What follows are calculated volume per atom and Debye temperature for 10 crystals of three elements. I did the calculations in VASP 6.6.1 at the SOGGA11 level.

| crystal | structure | volume per atom (Å³) | elastic Debye temperature (K) |
|---|---|---|---|
| B3PN2 | Imm2 | 7.5 | 1449 |
| Mg3BN3 | P4/mmm | 10.7 | 591 |
| RuSbO3 | R3c | 11.2 | 417 |
| ScInN2 | P4/nmm | 12.1 | 649 |
| V2SnC | P6_3/mmc | 14.2 | 438 |
| ZnGeAs2 | I-42d | 22.7 | 285 |
| Ca2AuP | Heusler | 23.9 | 269 |
| ZnSnAs2 | I-42d | 25.5 | 242 |
| Sr2AuP | Heusler | 28.2 | 221 |
| Ba2AuP | Heusler | 31.3 | 179 |

The Debye temperature ranges from 179 K for Ba2AuP up to 1449 K for B3PN2. As far as I can see, Debye temperature tends to drop as volume per atom rises in this set. Compare ScInN2 with Mg3BN3. The volume per atom of ScInN2 is 12.1 Å³, that of Mg3BN3 10.7 Å³, but the Debye temperature of ScInN2, 649 K, is higher than that of Mg3BN3, 591 K.